**Calculated mean nearest-neighbour distance and formation energy of crystals that contain nitrogen**

The mean nearest-neighbour distance and formation energy in this table belong to 11 crystals that contain nitrogen and result from calculations with PET-OMat-S in UPET 0.3.1. Unlike the other columns, the mean atomic mass comes from the chemical formula, not from a calculation.

| crystal | mean nearest-neighbour distance (Å) | formation energy (eV/atom) | mean atomic mass (u) |
|---|---|---|---|
| AlC2N (Pmm2) | 1.671 | 0.3652 | 16.25 |
| YAl2BN4 (Pm) | 1.718 | -1.1614 | 26.21 |
| ScAl2InN4 (P3m1) | 1.974 | -1.0385 | 33.72 |
| ScGaN2 (Pmmn) | 2.154 | -0.9749 | 35.67 |
| Fe2NCl (P3m1) | 1.984 | -0.1833 | 40.29 |
| InAlN2 (Pm) | 2.121 | -0.3448 | 42.45 |
| TiNb2MoN4 (P3m1) | 2.191 | -1.0158 | 48.21 |
| MgZnIN (R3m) | 2.413 | -0.2972 | 57.65 |
| Sc2Ni2I3N3 (P-6m2) | 2.304 | -0.0187 | 63.00 |
| In4PN3 (Pm) | 2.233 | 0.0726 | 66.53 |
| Hf2VN3 (I4/mmm) | 2.159 | -1.5505 | 74.99 |

The mean nearest-neighbour distance ranges from 1.671 Å for AlC2N up to 2.413 Å for MgZnIN. Sort the table by mean atomic mass, and the mean nearest-neighbour distance mostly increases along with it. The tendency breaks for Hf2VN3 and MgZnIN. With 74.99 u against 57.65 u, the mean atomic mass of Hf2VN3 is higher, yet its mean nearest-neighbour distance (2.159 Å) is smaller than that of MgZnIN (2.413 Å).